We calculated the distance to the site's neighbours and change in volume per atom of 19 point defects in crystals that contain copper. The method was PBEsol, and the program was the unnamed code. The results fill the table below.

| crystal | crystal structure | defect | mean distance to neighbours (Å) | change in volume (%) |
|---|---|---|---|---|
| Cu2O | Pn-3m | 12.5% Be | 1.546 | -7.553 |
| CuGe2As3 | Cc | Si-doped, cell of 36 atoms | 2.398 | -0.502 |
| Ba2CuO2F | R-3m | Ni-doped, cell of 42 atoms | 1.750 | -0.206 |
| Cu2S | P4_32_12 | 6.25% P | 2.266 | 0.005 |
| Co4Cu3 | P3m1 | 4.17% Ni | 2.470 | 0.072 |
| AlCuO2 | P6_3/mmc | Fe-doped, cell of 32 atoms | 1.855 | 0.097 |
| CuSbS2 | Pnma | V-doped, cell of 32 atoms | 2.299 | 0.123 |
| Cu3Pd | Cu3Au type | Ag-doped, cell of 32 atoms | 2.606 | 0.492 |
| Co3CuN | Pm-3m | B-doped, cell of 40 atoms | 1.872 | 0.593 |
| Al3Cu2 | P-3m1 | Ge-doped, cell of 30 atoms | 2.526 | 0.856 |
| Cu3SbSe4 | Pmn2_1 | Bi-doped, cell of 32 atoms | 2.740 | 0.901 |
| Ni4CuAuSn2 | R-3m | 25% Fe | 2.758 | 1.051 |
| CaCu2O3 | Pmmn | Au-doped, cell of 48 atoms | 2.053 | 1.284 |
| ZrTiCu2 | Cm | Ag-doped, cell of 24 atoms | 2.773 | 1.597 |
| NiCuPd4Sn2 | Pmmm | Ag-doped, cell of 32 atoms | 2.786 | 1.624 |
| InCuTe2 | I-42d | Zn-doped, cell of 32 atoms | 2.647 | 1.680 |
| Cu2HgSnTe4 | I-42m | Bi-doped, cell of 32 atoms | 3.028 | 2.052 |
| TiTaCo8Cu2 | R3m | 4.17% Au | 2.450 | 2.087 |
| CuP2 | P2_1/c | Hg-doped, cell of 24 atoms | 2.587 | 3.521 |

There is a clear trend. A larger change in volume per atom tends to come with a larger distance to the site's neighbours. A few crystals may break it. Not every crystal fits. TiTaCo8Cu2 with 4.17% Au has a larger change in volume per atom than Bi-doped Cu3SbSe4, 2.087 % against 0.901 %. Yet its distance to the site's neighbours is smaller, 2.450 Å against 2.740 Å. At the top for distance to the site's neighbours stands Bi-doped Cu2HgSnTe4, with 3.028 Å. At the bottom stands Cu2O with 12.5% Be, with 1.546 Å. Split the table in two. The 4 crystals that contain oxygen average 1.801 Å in distance to the site's neighbours, the rest 2.547 Å.